# Point defects in crystals that contain germanium and their defect formation energy and outward shift of the neighbours

For each of 10 point defects in crystals that contain germanium, the defect formation energy and outward shift of the neighbours were calculated using PET-OMat-S as implemented in UPET 0.3.1, and the results are collected in the following table.

| crystal | crystal structure | defect | defect formation energy (eV) | mean outward shift of neighbours (Å) |
|---|---|---|---|---|
| SiGe3 | R-3m | Ge-on-Si antisite, +1% biaxial strain in the (0001) plane, cell of 32 atoms | 0.002 | 0.04 |
| SiGe | P3m1 | Ge-on-Si antisite (site 1 of 4), cell of 32 atoms | 0.053 | 0.04 |
| Ge3Sn | Cm | Sn-on-Ge antisite (site 2 of 9), cell of 24 atoms | 0.057 | 0.11 |
| Si5Ge4Sn3C4 | P3m1 | Sn vacancy (next to 3 C), cell of 47 atoms | 1.032 | -0.17 |
| TiTaSiGe | Pmm2 | Si vacancy (8-fold site), cell of 31 atoms | 2.121 | -0.07 |
| Cd2SiGeAs4 | I-4 | Si vacancy, cell of 31 atoms | 2.350 | -0.57 |
| Si2Ge3Sn | P3m1 | Ge vacancy (next to 4 Si), cell of 23 atoms | 2.470 | -0.62 |
| Si14GePb | P-42m | Si vacancy (site 3 of 5), cell of 31 atoms | 2.719 | -0.31 |
| Si3Ge3N8 | Cc | N-on-Si antisite (site 1 of 3), cell of 28 atoms | 8.985 | -0.13 |
| Si2GeN4 | P2_1/m | Si vacancy (site 2 of 2), cell of 27 atoms | 11.233 | 0.12 |

The values of outward shift of the neighbours span the interval between -0.62 Å, for the Ge vacancy in Si2Ge3Sn, and 0.12 Å, for the Si vacancy in Si2GeN4. For the crystals considered here, knowing the outward shift of the neighbours gives little indication of the defect formation energy.

The defect energies correspond to neutral defects, referenced to the pure elements for any atoms added or removed.